For 14 crystals of four elements, we calculated the band gap and formation energy with r2SCAN in VASP, and the results are listed in the table. The mean atomic mass follows from the formula of each crystal and was not calculated.

```
crystal	band gap (eV)	mean atomic mass (u)	formation energy (eV/atom)
Al3B2As2N3 (R3m)	0.000	29.4	-0.52
BaNaVF6 (P312)	1.135	36.1	-3.56
Sr2ZnMoO6 (I4/m)	2.519	43.3	-2.63
HfTi2SnO8 (P2)	3.497	43.4	-3.09
LiTiAlPd (F-43m)	0.926	47.1	-0.62
Zr2HfTiS8 (C222)	0.352	55.4	-1.61
Sr2CdWO6 (Fm-3m)	3.427	56.7	-2.58
AlRuBi2O6 (R3)	0.000	64.2	-1.68
NiRu2Si2Ge (P4/mmm)	0.000	64.9	-0.36
Al3Sb2As4P (Imm2)	0.000	65.5	-0.11
Hf4Ti3IrSi8 (Pm)	0.000	79.7	-0.72
Hf4Mo2CN5 (P-3m1)	0.000	82.3	-1.17
Cd8TeSe3S4 (P3m1)	0.264	87.0	-0.73
LaMnBiO (P4/nmm)	0.645	104.7	-1.92
```

Here formation energy and band gap tend to go in opposite directions: where the formation energy is higher, the band gap is mostly smaller. The tendency does not hold everywhere. Take LiTiAlPd and AlRuBi2O6: LiTiAlPd has the higher formation energy, −0.62 eV/atom against −1.68 eV/atom, but its band gap of 0.926 eV is larger than the 0.000 eV of AlRuBi2O6. If we sort the table by formation energy, Al3Sb2As4P comes out on top with −0.11 eV/atom and BaNaVF6 at the bottom with −3.56 eV/atom.

A word of caution: whether all of these crystals can be made is not something these calculations reveal. Some exist only on paper.